Values of electronic permittivity and volume per atom in a set of crystals of two elements

The table lists the electronic permittivity and volume per atom of 9 crystals of two elements, calculated with PBE+D3(BJ) in ABINIT 10.8.3.

```
crystal            electronic relative permittivity  volume per atom (Å³)
BiI3 (C2/m)                                     6.5                  42.6
PbI2 (CdI2 type)                                6.2                  41.8
BiBr3 (C2/m)                                    4.8                  35.7
MgI2 (CdI2 type)                                4.4                  33.5
BiCl3 (C2/m)                                    3.9                  31.7
MgBr2 (CdI2 type)                               3.5                  26.4
SiS2 (Ibam)                                     4.3                  23.8
SnS2 (CdI2 type)                                8.4                  22.6
SiS2 (I-42d)                                    5.5                  21.3
```

MgBr2 sits at the bottom of the electronic permittivity range with 3.5, and SnS2 at the top with 8.4. No clear trend connects electronic permittivity with volume per atom in this set. Replacing one element by the next member down its group raises the electronic permittivity each time (BiCl3 3.9, BiBr3 4.8, BiI3 6.5).